## Calculated Poisson's ratio, density and elastic constant C13 of crystals of space group R3m

Calculations with r2SCAN in GPAW give the Poisson's ratio, density and elastic constant C13 of the 7 crystals of space group R3m listed here.

| crystal | Poisson's ratio | density (g/cm³) | C13 (GPa) |
|---|---|---|---|
| Li3NbTe3Se | 0.28 | 3.40 | 7 |
| NbAg3Te3Se | 0.28 | 5.67 | 16 |
| NbCu3Te3Se | 0.23 | 6.04 | 19 |
| NbAu3Te3Se | 0.27 | 7.86 | 20 |
| ZnCdSe2 | 0.34 | 5.45 | 38 |
| Hg2SeS | 0.38 | 7.58 | 39 |
| Cd2SeS | 0.37 | 5.17 | 40 |

- Crystals with a higher elastic constant C13 tend to have a higher Poisson's ratio as well.
- One counterexample is NbCu3Te3Se, whose elastic constant C13 of 19 GPa is higher than that of Li3NbTe3Se (7 GPa), although its Poisson's ratio, 0.23, is lower than the 0.28 of Li3NbTe3Se.
- Along NbCu3Te3Se 0.23, NbAg3Te3Se 0.28, NbAu3Te3Se 0.27, one element changes down a single group, and the Poisson's ratio goes up and down rather than in one direction.
- The highest Poisson's ratio in the table belongs to Hg2SeS (0.38), the lowest to NbCu3Te3Se (0.23).